# Change in volume per atom, distance to the site's neighbours, gap between filled and empty levels and maximum atomic spin moment of tantalum-doped crystals: calculated values

Below are calculated values of change in volume per atom, distance to the site's neighbours, gap between filled and empty levels and maximum atomic spin moment for 6 tantalum-doped crystals. All calculations used r2SCAN in the unnamed code.

```
crystal	crystal structure	defect	change in volume (%)	mean distance to neighbours (Å)	gap between filled and empty levels (eV)	max. spin moment of an atom (μB)
InP	wurtzite	Ta-doped, cell of 36 atoms	-0.38	2.4567	0.194	0.96
CaMoO4	I4_1/a	Ta-doped, cell of 48 atoms	0.00	1.8650	0.000	0.14
Rb3Cr2Cl9	P6_3/mmc	Ta-doped, cell of 28 atoms	2.05	2.4413	0.032	3.01
HfW2O8	P-3m1	Ta-doped, cell of 33 atoms	0.65	1.8476	0.000	0.59
WO3	Pmmn	Ta-doped, −1% biaxial strain in the (100) plane, cell of 32 atoms	0.90	1.9622	0.000	0.07
GaP	zinc blende	Ta-doped, cell of 32 atoms	1.12	2.4279	0.685	0.93
```

Averaged over the 3 crystals that contain oxygen, the gap between filled and empty levels is 0.000 eV. Over the remaining crystals it is 0.304 eV. The gap between filled and empty levels and the distance to the site's neighbours tend to rise together. Where the gap between filled and empty levels is larger, the distance to the site's neighbours is mostly larger. The tendency does not hold for Ta-doped GaP and Ta-doped InP. Although Ta-doped GaP has the larger gap between filled and empty levels, 0.685 eV against 0.194 eV, its distance to the site's neighbours of 2.4279 Å is smaller than the 2.4567 Å of Ta-doped InP.